### Point defects in crystals that contain cobalt compared by maximum atomic spin moment and density of states near the Fermi level

We calculated the maximum atomic spin moment and density of states near the Fermi level of 11 point defects in crystals that contain cobalt with PBEsol, using GPAW 26.7.0, and collect the values below.

| crystal | crystal structure | defect | max. spin moment of an atom (μB) | DOS within 0.4 eV of the Fermi level (states/eV per atom) |
|---|---|---|---|---|
| TaCo2 | R-3m | Co vacancy (site 2 of 2), +1% biaxial strain in the (111) plane, cell of 23 atoms | 0.08 | 1.435 |
| GaCo | CsCl type | Sn-doped, cell of 32 atoms | 0.21 | 0.610 |
| Al2CoIr | P4/mmm | 6.25% Ga | 0.26 | 0.326 |
| Al4Co2AgRu | R-3m | Au-doped, cell of 32 atoms | 0.38 | 0.498 |
| CoNi3B2 | Fmm2 | 16.7% Cu | 0.41 | 0.704 |
| AlCo | R-3m | Co vacancy, cell of 31 atoms | 0.73 | 0.901 |
| CoCu2Ag | Pmm2 | 12.5% Li | 1.53 | 0.818 |
| Co3Rh | P-6m2 | 25% Pd | 1.79 | 1.065 |
| MgCoO2 | R-3m | 25% Bi | 2.33 | 0.327 |
| CoNiCu2 | I-4m2 | 12.5% Fe | 2.72 | 1.054 |
| MnCo2Ge | Heusler | 25% V | 3.00 | 0.519 |

In these data, the maximum atomic spin moment does not follow the density of states near the Fermi level in any clear way. A similar density of states near the Fermi level does not guarantee a similar maximum atomic spin moment. Al2CoIr with 6.25% Ga and MgCoO2 with 25% Bi have densities of states near the Fermi level of 0.326 states/eV per atom and 0.327 states/eV per atom but maximum atomic spin moments of 0.26 μB and 2.33 μB. The density of states near the Fermi level spans from 0.326 states/eV per atom for Al2CoIr with 6.25% Ga to 1.435 states/eV per atom for the Co vacancy in TaCo2.